**Crystals that contain boron: band gaps**

The table lists the band gaps of 11 crystals that contain boron, calculated with PBEsol+D3(BJ) in VASP. Geometries come from a prior relaxation with PBE+D3(BJ). Unlike the other columns, the mean atomic mass comes from the formula alone.

| crystal | structure | band gap (eV) | mean atomic mass (u) |
|---|---|---|---|
| AlB3As4 | Imm2 | 0.00 | 44.89 |
| AlB3Sb2P2 | Pmm2 | 0.00 | 45.61 |
| AlB3P4 | Imm2 | 0.00 | 22.91 |
| AlB5Sb6 | P-62m | 0.00 | 67.63 |
| AlB3P2N2 | Pmm2 | 0.49 | 18.67 |
| AlB3N4 | Imm2 | 2.20 | 14.43 |
| AlGaB2N4 | Pmm2 | 2.29 | 21.79 |
| AlB5N6 | P-62m | 2.72 | 13.76 |
| MgB2Cl8 | P-3m1 | 3.46 | 29.96 |
| MgB2H8 | P-3m1 | 4.57 | 4.91 |
| MgB2F8 | P-3m1 | 8.07 | 17.99 |

A larger band gap tends to go with a lower mean atomic mass. MgB2Cl8 is an exception: its band gap is larger than that of AlB3P2N2 (3.46 eV against 0.49 eV), yet its mean atomic mass is higher (29.96 u against 18.67 u). The same reversal holds for MgB2F8 relative to AlB5N6: a larger band gap (8.07 eV against 2.72 eV) together with a higher mean atomic mass (17.99 u against 13.76 u). The band gap averages 5.37 eV among the 3 crystals that contain magnesium and 0.96 eV among the others.